In this table you will find 18 iridium vacancies. I computed their outward shift of the neighbours and maximum shift of a host atom with PBE, running VASP 6.6.1.

```
crystal,crystal structure,defect,mean outward shift of neighbours (Å),max. shift of a host atom (Å)
Co3IrSi3Ge,R3,"Ir vacancy, cell of 31 atoms",-0.10,0.19
Cu2Ir,CdI2 type,"Ir vacancy, −1.5% biaxial strain in the (0001) plane, cell of 26 atoms",-0.03,0.06
CaIrO3,Cmcm,"Ir vacancy, cell of 29 atoms",0.20,0.54
CoIr,R-3m,"Ir vacancy, −1.5% biaxial strain in the (0001) plane, cell of 31 atoms",-0.05,0.06
Li2IrOsO6,R-3,"Ir vacancy, cell of 39 atoms",0.16,1.26
Co2Ir,Immm,"Ir vacancy, +4.5% biaxial strain in the (010) plane, cell of 23 atoms",-0.02,0.10
SrIr2,cubic Laves,"Ir vacancy, cell of 23 atoms",0.09,0.16
Ir,fcc,"Ir vacancy, cell of 26 atoms",-0.03,0.03
Ag2AuIr,Pmm2,"Ir vacancy, cell of 31 atoms",-0.02,0.20
CuIr2S4,spinel,"Ir vacancy, cell of 27 atoms",0.10,0.17
IrRu,R-3m,"Ir vacancy, cell of 31 atoms",-0.02,0.02
Ir2P,antifluorite,"Ir vacancy, cell of 23 atoms",0.01,0.06
IrSn,NiAs type,"Ir vacancy, cell of 35 atoms",-0.03,0.06
Mg2GaIr4Sb,R-3m,"Ir vacancy (8-fold site), cell of 31 atoms",-0.13,0.33
PdIr2,I4/mmm,"Ir vacancy, cell of 26 atoms",-0.05,0.12
MgAl2Ir,Heusler,"Ir vacancy, cell of 31 atoms",-0.03,2.47
IrO2,rutile,"Ir vacancy, cell of 23 atoms",0.10,0.14
PtIrSi2,P2_1/m,"Ir vacancy, cell of 31 atoms",-0.05,0.17
```

Here outward shift of the neighbours and maximum shift of a host atom do not follow each other in any obvious way. If we sort the table by maximum shift of a host atom, the Ir vacancy in IrRu comes at one end with 0.02 Å and the Ir vacancy in MgAl2Ir at the other with 2.47 Å.